Logged here are 9 films that contain arsenic with their ionisation energy, electron affinity and minimum direct gap, computed at the PBE0@PBE level using GPAW 26.7.0. The geometries used here come from an earlier relaxation with PBEsol.

```
crystal          crystal structure                     film  ionisation energy (eV)  electron affinity (eV)  minimum direct gap (eV)
Ga2AsP(11-20)                  R3m                    7.8 Å                   5.871                     3.5                     2.92
GaAlAs2(010)                Pmc2_1                   20.8 Å                   5.810                     3.3                     2.50
Al2InAsP2(100)                Imm2                    4.0 Å                   6.496                     3.1                     3.47
Ga5As2P3(110)                    –  10 Å, As at the surface                   5.755                     3.7                     2.89
Cd2As2O7(110)                    –   11 Å, O at the surface                   8.975                     4.5                     4.79
In2SbAs(110)                     –   9 Å, Sb at the surface                   5.117                     3.3                     1.86
Cd2As2SeO6(110)                  –  11 Å, Se at the surface                   7.503                     3.9                     3.56
Ga5InAs6(010)                   Cm                    6.1 Å                   5.708                     4.3                     1.85
AlGaIn3As5(010)                 Cm                    4.2 Å                   5.948                     3.1                     2.89
```

With a minimum direct gap of 1.86 eV, In2SbAs(110) is very near Ga5InAs6(010) at 1.85 eV. The electron affinity is another matter: 3.3 eV against 4.3 eV. Minimum direct gap and electron affinity do not appear to be connected in any clear way across these crystals. The 3 crystals that contain aluminium have a mean electron affinity of 3.2 eV, against 3.9 eV for the others.